Crystals that contain molybdenum compared by mean nearest-neighbour distance and density

The mean nearest-neighbour distance and density of 9 crystals that contain molybdenum were calculated with CP2K at the PBE level and are collected in the table. The mean atomic mass column is derived from the formula and is not a result of the runs.

```
crystal    structure  mean nearest-neighbour distance (Å)  mean atomic mass (u)  density (g/cm³)
ReMoS6          P4/m                                 2.22                 59.32             4.74
Ba2NiMoO6      Fm-3m                                 2.16                 52.53             6.43
Ni2WMoSi8       C222                                 2.55                 51.82             6.45
TaWMo2C4       P-6m2                                 2.10                 75.59            10.15
W2MoSiGe5         C2                                 2.64                 94.98            10.34
RuMo         WC type                                 2.75                 98.51            10.99
NiWMo2          Cmm2                                 2.59                108.61            12.26
TaMo2           Fmmm                                 2.72                124.28            12.55
W3Mo            P2/m                                 2.74                161.87            16.78
```

- In most cases a crystal with a higher density also has a larger mean nearest-neighbour distance.
- One exception is TaWMo2C4, whose density of 10.15 g/cm³ is higher than the 4.74 g/cm³ of ReMoS6, whilst its mean nearest-neighbour distance, 2.10 Å, is smaller than 2.22 Å.
- TaMo2 and RuMo are a further exception: TaMo2 has the higher density (12.55 g/cm³ against 10.99 g/cm³), yet its mean nearest-neighbour distance is smaller (2.72 Å against 2.75 Å).
- At the top end, RuMo reaches a mean nearest-neighbour distance of 2.75 Å, and at the bottom end TaWMo2C4 has 2.10 Å.
- TaWMo2C4 and W2MoSiGe5 are close in density, 10.15 g/cm³ against 10.34 g/cm³, but not in mean nearest-neighbour distance, 2.10 Å against 2.64 Å.